## Defect formation energy and outward shift of the neighbours across point defects in crystals that contain carbon

The table below lists defect formation energy and outward shift of the neighbours for 8 point defects in crystals that contain carbon. All values were calculated with PET-OMat-S in UPET 0.3.1.

<table>
<tr><th>crystal</th><th>crystal structure</th><th>defect</th><th>defect formation energy (eV)</th><th>mean outward shift of neighbours (Å)</th></tr>
<tr><td>ZrSiC2</td><td>R3m</td><td>C-on-Zr antisite, +3.6% biaxial strain in the (0001) plane, cell of 28 atoms</td><td>3.416</td><td>-0.25</td></tr>
<tr><td>Si3GeSnC3</td><td>P3m1</td><td>Si vacancy (next to 4 C), cell of 31 atoms</td><td>4.358</td><td>0.23</td></tr>
<tr><td>Ti4CN3</td><td>R-3m</td><td>Ti vacancy (next to 3 C and 3 N), cell of 31 atoms</td><td>5.221</td><td>0.06</td></tr>
<tr><td>Si2GeC</td><td>R3m</td><td>C-on-Ge antisite, +0.5% biaxial strain in the (0001) plane, cell of 28 atoms</td><td>-0.859</td><td>-0.32</td></tr>
<tr><td>TaW2C3</td><td>P-6m2</td><td>W vacancy, cell of 23 atoms</td><td>6.640</td><td>0.11</td></tr>
<tr><td>TaSiC2</td><td>P6_3mc</td><td>C vacancy (next to 1 Si and 3 Ta), cell of 31 atoms</td><td>0.751</td><td>0.04</td></tr>
<tr><td>Hf3TiNbC5</td><td>R3m</td><td>Ti-on-Hf antisite (site 1 of 3), cell of 30 atoms</td><td>0.453</td><td>-0.04</td></tr>
<tr><td>Ti5C2N3</td><td>C2/m</td><td>C vacancy, cell of 29 atoms</td><td>1.009</td><td>0.10</td></tr>
</table>

Crystals with a larger outward shift of the neighbours mostly have a higher defect formation energy as well. It is a tendency, not a strict rule. The C vacancy in TaSiC2 is one case that doesn't fit. Its outward shift of the neighbours of 0.04 Å is larger than the -0.25 Å of the C-on-Zr antisite in ZrSiC2. Its defect formation energy of 0.751 eV is lower than the 3.416 eV of the C-on-Zr antisite in ZrSiC2. The Si vacancy in Si3GeSnC3 has the largest outward shift of the neighbours in the table, at 0.23 Å. The C-on-Ge antisite in Si2GeC has the smallest, at -0.32 Å.

The defects are neutral. Their energies are for atoms exchanged with the pure elements.